Below are the mean nearest-neighbour distance and layer spacing for 9 sheets that contain nitrogen. All values were calculated with LDA using SIESTA 5.4.2.

| crystal | form | mean nearest-neighbour distance (Å) | layer spacing (Å) |
|---|---|---|---|
| Bi3N4 | turned 180°, N over Bi | 2.338 | 9.627 |
| HfBrN | 3 layers | 2.342 | 9.586 |
| Hf2BrN2Cl | 3 layers | 2.314 | 9.243 |
| Ti2BrN2Cl | 3 layers | 2.205 | 9.026 |
| ZrNCl | 2 layers | 2.313 | 9.002 |
| ScNbBr2N2 | 2 layers | 2.237 | 8.232 |
| NbWN2Cl2 | 2 layers | 2.164 | 5.438 |
| MoBiN3 | 2 layers | 1.970 | 4.802 |
| BN | 4 layers | 1.446 | 3.103 |

On the whole, the mean nearest-neighbour distance is larger where the layer spacing is larger. Against this tendency, Bi3N4 has a larger layer spacing than HfBrN (9.627 Å against 9.586 Å) and still a smaller mean nearest-neighbour distance (2.338 Å against 2.342 Å).

For the layer spacing, the extremes are Bi3N4 at 9.627 Å and BN at 3.103 Å. Grouping the crystals helps here: the 4 that contain bromine have a mean layer spacing of 9.022 Å, the rest a mean of 6.394 Å.